Distance to the site's neighbours, change in volume per atom and maximum gap near the Fermi level of point defects in crystals that contain oxygen

This data set lists the distance to the site's neighbours, change in volume per atom and maximum gap near the Fermi level of 7 point defects in crystals that contain oxygen, all calculated with PBEsol in VASP.

```
crystal    crystal structure                                                              defect  mean distance to neighbours (Å)  change in volume (%)  max. gap near the Fermi level (eV)
TiO2                   Fd-3m                                           N-doped, cell of 24 atoms                            1.876                  0.92                                2.27
BaNiO3                P6_3mc                                          Pd-doped, cell of 30 atoms                            1.996                  2.26                                1.05
K5NaSb2O8                 P2                                                             6.25% N                            2.192                  1.09                                0.81
AlCuO2              P6_3/mmc  Hg-doped, −1% biaxial strain in the (0001) plane, cell of 32 atoms                            2.143                  1.48                                1.33
Cs2PbO3               Cmc2_1                                          Sb-doped, cell of 36 atoms                            1.987                  0.26                                1.44
K2WO4                   C2/m                                          Mo-doped, cell of 28 atoms                            1.774                 −0.34                                4.48
MgZn3O4                   Pm                                                            16.7% Al                            1.811                  0.02                                1.19
```

There is a tendency, with some exceptions, for the distance to the site's neighbours to be smaller in crystals where the maximum gap near the Fermi level is larger. Compare Sb-doped Cs2PbO3 with MgZn3O4 with 16.7% Al. Although Sb-doped Cs2PbO3 has the larger maximum gap near the Fermi level (1.44 eV, against 1.19 eV for MgZn3O4 with 16.7% Al), its distance to the site's neighbours of 1.987 Å is larger than the 1.811 Å of MgZn3O4 with 16.7% Al. Of all crystals in the table, Mo-doped K2WO4 has the largest maximum gap near the Fermi level (4.48 eV) and K5NaSb2O8 with 6.25% N the smallest (0.81 eV).